The Debye temperature, density, elastic constant C12 and Young's modulus of crystals of space group I4/mmm

The table below lists the Debye temperature, density, elastic constant C12 and Young's modulus of 7 crystals of space group I4/mmm, calculated with PBEsol in the unnamed plane-wave code.

| crystal | elastic Debye temperature (K) | density (g/cm³) | C12 (GPa) | Young's modulus (GPa) |
|---|---|---|---|---|
| TiW2 | 281.59 | 14.74 | 164 | 177.6 |
| ZrPt8 | 296.25 | 19.75 | 170 | 257.6 |
| Nb8In | 276.55 | 8.82 | 164 | 113.5 |
| Ti2Ta3 | 201.77 | 12.41 | 143 | 83.1 |
| Al | 447.46 | 2.76 | 56 | 84.5 |
| Ta3Cu2 | 300.06 | 14.54 | 183 | 193.2 |
| KAgO | 219.75 | 4.18 | 28 | 37.0 |

The table shows a tendency for the density to be higher in crystals whose Young's modulus is higher. The comparison of Nb8In with Ti2Ta3 departs from the trend: the Young's modulus is 113.5 GPa for Nb8In and 83.1 GPa for Ti2Ta3, but the density is 8.82 g/cm³ and 12.41 g/cm³, so Nb8In has the lower value.